### Crystals of space group R-3m that contain copper compared by elastic constant C44 and shear modulus

Below are 11 crystals of space group R-3m that contain copper. Their elastic constant C44 and shear modulus were calculated using SevenNet-0 as implemented in SevenNet.

\begin{tabular}{lrr}
\hline
crystal & C44 (GPa) & shear modulus (GPa) \\
\hline
ScCuSe2 & 0.6 & 8.91 \\
Ni5Cu3 & 52.5 & 62.96 \\
Fe2NiCu & 36.2 & 62.78 \\
Na5CuSb2 & 0.3 & 3.24 \\
CuScO2 & 22.8 & 42.85 \\
Sc4Al2CuIr & 20.3 & 23.94 \\
Co3Cu & 15.2 & 42.70 \\
MnCuTe2 & 29.1 & 24.56 \\
CuAsTe2 & 30.8 & 21.98 \\
CuPtO2 & 44.8 & 52.51 \\
ScCuS2 & 2.4 & 13.58 \\
\hline
\end{tabular}

Ni5Cu3 has the highest elastic constant C44 in the table (52.5 GPa), and Na5CuSb2 the lowest elastic constant C44 (0.3 GPa). The shear modulus generally follows the elastic constant C44: where one is higher, the other is usually higher. One exception is CuAsTe2, whose elastic constant C44 of 30.8 GPa is higher than the 15.2 GPa of Co3Cu, whilst its shear modulus, 21.98 GPa, is lower than 42.70 GPa. The 4 crystals that contain scandium have a mean elastic constant C44 of 11.5 GPa, against 29.8 GPa for the rest.